We calculated the density and volume per atom of 13 crystals that contain zirconium. The method was PBE, and the program was the unnamed code. The results fill the table below. The mean atomic mass is not a calculated result. It follows directly from each formula.

| crystal | mean atomic mass (u) | density (g/cm³) | volume per atom (Å³) |
|---|---|---|---|
| ZrPdSe3 (cubic perovskite) | 86.9 | 5.2 | 27.78 |
| Zr7B (P-6m2) | 81.2 | 6.2 | 21.71 |
| ZrWS3 (Cmmm) | 74.2 | 5.1 | 24.41 |
| KZr2 (P6/mmm) | 73.8 | 4.3 | 28.54 |
| LaZr4O3 (P-3m1) | 69.0 | 7.0 | 16.33 |
| Zr3S2 (P-3m1) | 67.6 | 5.9 | 18.99 |
| Zr2SeS2 (P-6m2) | 65.1 | 4.6 | 23.53 |
| Zr2CuSi2 (P4/mmm) | 60.4 | 4.9 | 20.34 |
| Zr2Si3 (P-3m1) | 53.3 | 4.7 | 18.81 |
| ZrSi2 (P1) | 49.1 | 4.7 | 17.35 |
| Zr2SiC2 (P-3m1) | 46.9 | 4.7 | 16.48 |
| Ca3ZrN3 (P3m1) | 36.2 | 3.5 | 17.35 |
| ZrAl3B3N (P6/mmm) | 27.3 | 3.7 | 12.27 |

As a rule, the mean atomic mass goes up with the density. It is a tendency, not a law. Not every crystal fits. Zr2CuSi2 has a higher density than KZr2, 4.9 g/cm³ against 4.3 g/cm³. Yet its mean atomic mass is lower, 60.4 u against 73.8 u. Why is KZr2 less dense than Zr2CuSi2, when its atoms are heavier? They take up more room: 28.54 Å³ per atom against 20.34 Å³. That extra room more than makes up for the extra mass. The density ranges from 3.5 g/cm³ for Ca3ZrN3 up to 7.0 g/cm³ for LaZr4O3.